# Films that contain manganese and their calculated mean nearest-neighbour distance and surface energy

Calculations with SevenNet-0 in SevenNet 0.13.0 supply the mean nearest-neighbour distance and surface energy of the 7 films that contain manganese shown below.

```
crystal        crystal structure    film  mean nearest-neighbour distance (Å)  surface energy (J/m²)
MnFe(110)                 P4/mmm   5.1 Å                                 2.40                  1.720
MnFeB8(110)                 P2/m   7.5 Å                                 1.76                  1.706
MnP(001)                    Pnma  11.7 Å                                 2.27                  1.601
MnCoSn(11-20)           P6_3/mmc   6.4 Å                                 2.57                  1.276
MnPd(110)              CsCl type  17.4 Å                                 2.68                  1.081
CaMnSi(100)               P4/nmm   7.9 Å                                 2.50                  0.919
LaMnAs(100)               P4/nmm  10.0 Å                                 2.65                  0.833
```

A tendency is apparent: the mean nearest-neighbour distance is mostly smaller in those crystals where the surface energy is higher. An exception is found in MnFe(110) and MnFeB8(110). The surface energy of MnFe(110) is higher (1.720 J/m² against 1.706 J/m²), but its mean nearest-neighbour distance, at 2.40 Å, is larger than that of MnFeB8(110), at 1.76 Å. The mean nearest-neighbour distance of MnFe(110) is 2.40 Å, that of MnFeB8(110) is 1.76 Å, even though the two crystals hardly differ in surface energy (1.720 J/m² and 1.706 J/m²).